A data brief on crystals of space group Pm: formation energies

The table below gives the formation energies of 12 crystals of space group Pm, calculated with PBEsol in GPAW. The mean atomic mass comes from the formula of each crystal rather than from the calculations.

\begin{tabular}{lrr}
\hline
crystal & formation energy (eV/atom) & mean atomic mass (u) \\
\hline
ZnGeO2 & -1.20 & 43 \\
ZrHf3Si3Ge & -0.88 & 98 \\
Si5SnN8 & -0.86 & 27 \\
HfTi2NbSi8 & -0.62 & 49 \\
VPt7Si5Ge3 & -0.59 & 111 \\
Ti3MoSi3Ge & -0.47 & 50 \\
VNi2Pd3Si2Ge & -0.47 & 68 \\
HfNiSiGe & -0.42 & 84 \\
Ni2Ru2SiGe3 & -0.42 & 71 \\
CuAg2AuPd2Sn2 & -0.21 & 116 \\
Ge2BiSb3Te8 & -0.01 & 124 \\
InAg9AuBi & -0.01 & 124 \\
\hline
\end{tabular}

Crystals with a higher mean atomic mass tend to have a higher formation energy as well. For ZrHf3Si3Ge and Ti3MoSi3Ge, the relation is reversed. The mean atomic mass of ZrHf3Si3Ge is higher (98 u against 50 u), but its formation energy is lower (-0.88 eV/atom against -0.47 eV/atom).